## Calculated minimum direct gaps for crystals of three elements

Here we look at 8 crystals of three elements. Their minimum direct gaps were calculated with PBE, using GPAW 26.7.0 with local orbitals, and are given in the table. The geometries were relaxed first, using PBEsol, and then kept fixed for these calculations. We did not need any calculation for the mean atomic mass, because it comes straight from the formula.

```
crystal   structure  minimum direct gap (eV)  mean atomic mass (u)
MgZn2Se3       Imm2                      1.7                    65
FeSeS        Pmn2_1                      1.1                    56
ScInO3         C2/m                      3.0                    42
ZnGa2Se4        I-4                      1.6                    74
TiSi3O8          C2                      4.3                    22
WMoO6          Cmm2                      0.9                    47
CaTiO3         Pnma                      2.3                    27
ZrSi3O8          C2                      5.2                    25
```

Crystals with a higher mean atomic mass mostly have a smaller minimum direct gap. MgZn2Se3 and WMoO6 depart from this pattern. The mean atomic mass is higher for MgZn2Se3 (65 u) than for WMoO6 (47 u), yet the minimum direct gap of MgZn2Se3, at 1.7 eV, is larger than the 0.9 eV found for WMoO6. The minimum direct gap ranges from 0.9 eV for WMoO6 up to 5.2 eV for ZrSi3O8. We split the table into the 3 crystals that contain selenium and the others. The mean minimum direct gap is 1.5 eV for the first group and 3.1 eV for the second.